Below are the band gaps of 11 crystals that contain aluminium. They come from revPBE calculations in SIESTA 5.4.2. We used structures relaxed with PBE. The mean atomic mass comes from the chemical formula, not from the calculations. revPBE usually underestimates band gaps compared with measurement. Whether every crystal here can be made is not settled by these calculations. Some are hypothetical.

| crystal | structure | band gap (eV) | mean atomic mass (u) |
|---|---|---|---|
| Al5Cu3Pt2 | P4/mmm | 0.000 | 71.57 |
| Hf2Al3C4 | P6_3/mmc | 0.000 | 54.00 |
| Al2NiRh | P4/mmm | 0.000 | 53.89 |
| AlFe2BiO6 | R3 | 0.707 | 44.36 |
| La2AlFeO6 | C2/m | 0.792 | 45.66 |
| CaAl4PbTe8 | P422 | 1.415 | 98.29 |
| CaAl4PbSe8 | P422 | 2.564 | 70.50 |
| CaAl4PbS8 | P422 | 3.204 | 43.69 |
| NbAlO4 | C2/m | 3.506 | 30.65 |
| YAl3O6 | C2/m | 4.490 | 26.58 |
| AlPO4 | P3_221 | 5.764 | 20.33 |

In the series CaAl4PbS8 3.204 eV, CaAl4PbSe8 2.564 eV, CaAl4PbTe8 1.415 eV, one element moves down its group. The band gap falls at each step. Crystals with a higher mean atomic mass tend to have a smaller band gap. An exception is CaAl4PbTe8. Its mean atomic mass of 98.29 u is higher than the 53.89 u of Al2NiRh. Its band gap of 1.415 eV is larger than the 0.000 eV of Al2NiRh.